Band gaps computed for crystals of space group P-43m that contain arsenic

Calculated band gaps of 9 crystals of space group P-43m that contain arsenic (PBE, FLEUR). The mean atomic mass requires no calculation, only the formula. The band gaps here, from PBE, are likely smaller than measured values.

| crystal | band gap (eV) | mean atomic mass (u) |
|---|---|---|
| Ga4As3P | 0.49 | 66.8 |
| Al3InAs4 | 1.14 | 61.9 |
| Ga3InAs4 | 0.00 | 78.0 |
| Si3As4 | 0.42 | 54.8 |
| GaIn3As4 | 0.00 | 89.2 |
| Ga4AsP3 | 1.17 | 55.8 |
| Zr4Co4Sb3As | 1.05 | 86.7 |
| In4As3P | 0.00 | 89.4 |
| Al4As3P | 1.39 | 45.5 |

With only one element changing down its group, the band gap decreases throughout: Al4As3P 1.39 eV, Ga4As3P 0.49 eV, In4As3P 0.00 eV. As the mean atomic mass rises, the band gap mostly falls. Al3InAs4 is an exception: its mean atomic mass is higher than that of Si3As4 (61.9 u against 54.8 u), yet its band gap is larger (1.14 eV against 0.42 eV). Si3As4 and Ga4AsP3 have nearly the same mean atomic mass (54.8 u and 55.8 u) but a clearly different band gap (0.42 eV and 1.17 eV). The mean band gap is 0.28 eV among the 4 crystals that contain indium and 0.90 eV among the others.